**Tabulated density, volume per atom, Fermi velocity and density of states near the Fermi level for crystals of space group P-6m2**

Here we turn to 7 crystals of space group P-6m2. Their density, volume per atom, Fermi velocity and density of states near the Fermi level, as listed in the table, come from calculations with LDA performed in VASP 6.6.1.

```
crystal	density (g/cm³)	volume per atom (Å³)	mean Fermi velocity (×10⁵ m/s)	DOS within 0.2 eV of the Fermi level (states/eV per atom)
VMoN2	8.11	9.0	3.856	0.376
TiTaN2	10.94	9.7	3.935	0.429
HfTaN2	15.07	10.7	5.045	0.313
ZrTaN2	11.45	10.9	4.620	0.353
Au3Sn	15.99	18.4	11.345	0.314
Ti2SiPb	7.33	18.7	2.788	0.583
CdPbPF	6.09	25.2	6.513	0.281
```

Broadly speaking, density of states near the Fermi level and Fermi velocity move in opposite directions: the crystals whose density of states near the Fermi level is higher mostly show a lower Fermi velocity. The tendency is not without exceptions. Thus TiTaN2 has a higher density of states near the Fermi level than VMoN2 (0.429 states/eV per atom against 0.376 states/eV per atom), yet its Fermi velocity is higher: 3.935 ×10⁵ m/s compared with 3.856 ×10⁵ m/s. A clear trend appears in TiTaN2 0.429 states/eV per atom, ZrTaN2 0.353 states/eV per atom, HfTaN2 0.313 states/eV per atom: with each step down the group, the density of states near the Fermi level decreases.